Calculated values (RPBE, SIESTA 5.4.2) of the effective electron mass and band gap are tabulated for 8 crystals of two elements. Geometries: relaxed earlier with PBEsol. The mean atomic mass requires no calculation beyond the formula.

\begin{tabular}{lrrr}
\hline
crystal & electron mass (mₑ) & mean atomic mass (u) & band gap (eV) \\
\hline
Li2O (antifluorite) & 0.5 & 10 & 5.1 \\
SiC (R3m) & 0.5 & 20 & 1.9 \\
Li2Se (antifluorite) & 0.3 & 31 & 3.2 \\
Si9Ge5 (R3m) & 0.3 & 44 & 0.5 \\
Y2O3 (P-3m1) & 0.8 & 45 & 4.3 \\
ZnS (P3m1) & 0.2 & 49 & 2.7 \\
WO3 (P6/mmm) & 0.2 & 58 & 0.6 \\
Sn3N4 (I-43d) & 0.1 & 59 & 0.5 \\
\hline
\end{tabular}

Effective electron mass: maximum for Y2O3 (0.8 mₑ), minimum for Sn3N4 (0.1 mₑ). The mean atomic mass and the effective electron mass tend to move in opposite directions. Y2O3 and Li2Se run against this. Y2O3 has the higher mean atomic mass (45 u against 31 u), but its effective electron mass, 0.8 mₑ, is larger than the 0.3 mₑ of Li2Se. A mean effective electron mass of 0.5 mₑ is found for the 3 crystals that contain oxygen, against 0.3 mₑ for the rest.